## Computed maximum atomic spin moment and density of states near the Fermi level for a set of point defects in crystals that contain selenium

This table collects the calculated maximum atomic spin moment and density of states near the Fermi level of 9 point defects in crystals that contain selenium. CP2K serves for all calculations, which use PBE. All calculations use structures that we first relax with rev-vdW-DF2.

```
crystal	crystal structure	defect	max. spin moment of an atom (μB)	DOS within 0.4 eV of the Fermi level (states/eV per atom)
CrPtSe4	P-3m1	Pt-on-Cr antisite, cell of 24 atoms	0.0	0.80
NbMoSe4	P-6m2	Fe-doped, cell of 24 atoms	0.0	0.57
Pt3Te2Se4	P3m1	Fe-doped, cell of 36 atoms	0.0	0.35
NbMoTe2Se2	P3m1	Fe-doped, cell of 24 atoms	0.0	0.62
VSbSe4	P-6m2	Ti-doped, +2% biaxial strain in the (0001) plane, cell of 24 atoms	1.4	0.51
ZrWTe2Se2	P3m1	V-doped, cell of 24 atoms	2.0	0.39
Ti2TaMoSe8	Pmm2	Mn-doped, cell of 24 atoms	3.1	0.40
PtSnSe4	P-3m1	Cr-doped, cell of 24 atoms	3.2	0.22
Pt2Se3S	Pm	Cr-doped, cell of 24 atoms	3.2	0.20
```

The Pt-on-Cr antisite in CrPtSe4 has the highest density of states near the Fermi level in the table (0.80 states/eV per atom), and Cr-doped Pt2Se3S has the lowest density of states near the Fermi level (0.20 states/eV per atom). The density of states near the Fermi level and the maximum atomic spin moment run in opposite directions: where the density of states near the Fermi level is higher, the maximum atomic spin moment is usually smaller. One exception is Ti-doped VSbSe4: its density of states near the Fermi level is higher than that of Fe-doped Pt3Te2Se4 (0.51 states/eV per atom against 0.35 states/eV per atom), yet its maximum atomic spin moment is larger (1.4 μB against 0.0 μB).